## Computed surface energy and mean nearest-neighbour distance of films that contain hafnium

The surface energy and mean nearest-neighbour distance shown here for 12 films that contain hafnium were obtained by calculation, with PET-MAD-S 1.6 as the method and UPET as the program.

| crystal | crystal structure | film | surface energy (J/m²) | mean nearest-neighbour distance (Å) |
|---|---|---|---|---|
| ZrHf(10-10) | R-3m | 4.6 Å | 1.756 | 2.96 |
| HfTi3(100) | Imm2 | 9.0 Å | 2.064 | 2.81 |
| Cs2HfCl6(111) | Fm-3m | 17.9 Å | 0.074 | 2.72 |
| HfTaSi(010) | Pnma | 3.6 Å | 2.659 | 2.60 |
| HfSi2(100) | Fddd | 6.3 Å | 2.054 | 2.50 |
| ZrHf2C3(010) | Immm | 9.3 Å | 1.816 | 2.27 |
| Hf5NbC6(010) | C2/m | 4.9 Å | 3.894 | 2.24 |
| Hf2TiN3(010) | Immm | 6.7 Å | 1.441 | 2.16 |
| ZrHf2Ti2N5(110) | I4/mmm | 6.6 Å | 1.404 | 2.14 |
| HfTiN2(110) | P4/mmm | 8.8 Å | 1.329 | 2.12 |
| HfTaN2(11-20) | P-6m2 | 6.0 Å | 2.757 | 2.10 |
| HfAlN2F(11-20) | P-6m2 | 10.0 Å | 1.282 | 1.85 |

The largest mean nearest-neighbour distance in the table belongs to ZrHf(10-10), at 2.96 Å, and the smallest to HfAlN2F(11-20), at 1.85 Å. In this set, the surface energy does not follow the mean nearest-neighbour distance in any recognisable way. By mean nearest-neighbour distance alone, ZrHf2C3(010) (2.27 Å) and Hf5NbC6(010) (2.24 Å) are hard to tell apart. Their surface energies, 1.816 J/m² and 3.894 J/m², are clearly different.